Calculated formation energy and mean nearest-neighbour distance of crystals of three elements

The table lists the formation energy and mean nearest-neighbour distance of 6 crystals of three elements. All values were calculated with MACE-MPA-0+D3(BJ) in MACE.

| crystal | structure | formation energy (eV/atom) | mean nearest-neighbour distance (Å) |
|---|---|---|---|
| WMo3S8 | Pmm2 | -0.9815 | 2.4066 |
| Ba3Ti2O7 | Fmm2 | -3.2494 | 2.1294 |
| ZrHfO4 | P2_1 | -3.6929 | 2.0884 |
| ZrHfO4 | Pc | -3.6792 | 2.0871 |
| Zr3GeO8 | I-42m | -3.1774 | 1.9626 |
| ZrSiO4 | P2 | -3.0790 | 1.7229 |

In this table, the mean nearest-neighbour distance of WMo3S8 is the largest, at 2.4066 Å. That of ZrSiO4 is the smallest, at 1.7229 Å. Knowing the formation energy of a crystal here says little about its mean nearest-neighbour distance.